Minimum direct gap and effective hole mass across crystals that contain cadmium

We ran GLLB-SC calculations in GPAW on 10 crystals that contain cadmium, and what you see in the table are the resulting minimum direct gap and effective hole mass. The structures weren't relaxed again. They had been relaxed with PBE before.

```
crystal       structure  minimum direct gap (eV)  hole mass (mₑ)
Mg2Cd2P2BrCl         C2                      3.6           1.196
TiTl2CdTe4        I-42m                      2.1           0.762
Cd2PbSe2S         P-3m1                      1.5           0.549
Cd3HgS4            P3m1                      1.4           0.341
ZnCdSeS            Pmm2                      1.9           0.323
Zn2CdSe2S            Cm                      1.9           0.316
MgZnCd2Te4           Cm                      1.9           0.276
CaCdHg6S8         P-42m                      0.9           0.272
Zn2CdHgTe4           Cm                      0.7           0.160
ZnCdHgTe3          Imm2                      0.5           0.091
```

Among these crystals, Mg2Cd2P2BrCl has the largest effective hole mass, 1.196 mₑ, while ZnCdHgTe3 has the smallest, 0.091 mₑ. A crystal with a larger minimum direct gap here usually also has a larger effective hole mass, though it isn't a strict rule. Not every crystal fits, though. MgZnCd2Te4 has a minimum direct gap of 1.9 eV against 1.4 eV for Cd3HgS4, but its effective hole mass, at 0.276 mₑ, is smaller than the 0.341 mₑ of Cd3HgS4. Averaged over the 5 crystals that contain zinc, the effective hole mass is 0.233 mₑ, while the others come to 0.624 mₑ.